# Effective electron masses of crystals that contain germanium

For 7 crystals that contain germanium, effective electron masses were computed. The method was TASK, and the program was GPAW. The table shows the results. These calculations start from structures relaxed with another method, rev-vdW-DF2. No calculation is needed for the mean atomic mass. The formula gives it.

| crystal | mean atomic mass (u) | electron mass (mₑ) |
|---|---|---|
| Ge5Sn3TeSe7 (Pm) | 87 | 0.239 |
| Ge2SbS2I3 (Cmcm) | 89 | 0.260 |
| Ge3C5 (Cm) | 35 | 0.480 |
| Ge2Sn2TeSe3 (Pm) | 93 | 0.213 |
| Ge2SeS (P2_1/c) | 64 | 0.276 |
| Ge2SeS (Pmn2_1) | 64 | 0.279 |
| Ge4TeSe2S (Pm) | 76 | 0.304 |

The effective electron mass is largest for Ge3C5 (0.480 mₑ) and smallest for Ge2Sn2TeSe3 (0.213 mₑ). Where the mean atomic mass is higher, the effective electron mass is mostly smaller. Ge4TeSe2S and Ge2SeS (P2_1/c) break the trend. The mean atomic mass is higher for Ge4TeSe2S (76 u) than for Ge2SeS (P2_1/c) (64 u). The effective electron mass is larger for Ge4TeSe2S (0.304 mₑ) than for Ge2SeS (P2_1/c) (0.276 mₑ).